Computed electron affinity, band gap and ionisation energy for films with (11-20) faces

For 10 films with (11-20) faces, the electron affinity, band gap and ionisation energy given here were obtained from MS2 calculations carried out with VASP 6.6.1. The calculations start from structures that had already been relaxed with r2SCAN.

```
crystal           crystal structure             film  electron affinity (eV)  band gap (eV)  ionisation energy (eV)
Al3Ga2Sb5(11-20)                R3m            8.7 Å                   4.067          0.886                    4.95
AlInAs2(11-20)                 P3m1            6.2 Å                   4.349          1.120                    5.47
Pb2SeS(11-20)                  R-3m            8.6 Å                   3.339          1.372                    4.71
MgCdSeS(11-20)                 P3m1           12.5 Å                   3.772          2.267                    6.04
AlBPN(11-20)                   P3m1            6.3 Å                   3.165          2.287                    5.45
Si2GeSn(11-20)                  R3m  4.1 Å, H-capped                   2.808          2.461                    5.27
Cd2SeS(11-20)                  P3m1            4.2 Å                   3.643          2.542                    6.19
SiSn(11-20)                wurtzite  4.2 Å, H-capped                   2.610          3.073                    5.68
KBrO3(11-20)                    R3m           11.9 Å                   2.285          4.409                    6.69
CsAsF6(11-20)                   R-3           11.1 Å                   3.256          6.216                    9.47
```

The band gap ranges from 0.886 eV for Al3Ga2Sb5(11-20) up to 6.216 eV for CsAsF6(11-20). The ionisation energy and the band gap tend to rise together: where the ionisation energy is higher, the band gap is mostly larger too.

This is not without exceptions. AlInAs2(11-20), whose ionisation energy of 5.47 eV is higher than that of Si2GeSn(11-20) (5.27 eV), has a band gap of 1.120 eV, which is smaller than the 2.461 eV of Si2GeSn(11-20). A mean band gap of 1.431 eV is found for the 3 crystals that contain aluminium, against 3.191 eV for all other entries.